Table of formation energy, mean nearest-neighbour distance and density for crystals of space group Cmmm

The table lists the calculated formation energy, mean nearest-neighbour distance and density of 11 crystals of space group Cmmm, obtained with PBE in VASP. Mean atomic mass is fixed by the formula and needs no calculation.

| crystal | formation energy (eV/atom) | mean nearest-neighbour distance (Å) | mean atomic mass (u) | density (g/cm³) |
|---|---|---|---|---|
| TiW5 | -0.067 | 2.72 | 161.18 | 16.64 |
| TiV2MoO8 | -2.399 | 1.96 | 31.14 | 4.89 |
| VIr3O8 | -1.185 | 1.95 | 62.97 | 9.72 |
| YMg2B6 | -0.277 | 2.04 | 22.49 | 3.55 |
| SrPd4Pt | -0.417 | 2.78 | 118.06 | 10.30 |
| TaWGe4 | -0.053 | 2.74 | 109.22 | 11.36 |
| Ge3SnSe4 | -0.257 | 2.85 | 81.56 | 5.65 |
| W3H8 | 0.546 | 1.79 | 50.87 | 10.17 |
| SrAg2Au3 | -0.401 | 2.92 | 149.04 | 11.25 |
| TaFeS4 | -0.560 | 2.31 | 60.84 | 5.55 |
| GaIn7 | 0.014 | 3.24 | 109.18 | 6.86 |

Mean atomic mass and mean nearest-neighbour distance tend to rise together, a higher mean atomic mass mostly going with a larger mean nearest-neighbour distance. Although the mean atomic mass of TiW5 is higher than that of GaIn7 (161.18 u against 109.18 u), its mean nearest-neighbour distance is smaller (2.72 Å against 3.24 Å). GaIn7 has the largest mean nearest-neighbour distance in the table, at 3.24 Å, and W3H8 the smallest, at 1.79 Å. Volumes obtained with PBE are usually slightly larger than measured ones, which makes the densities slightly too low.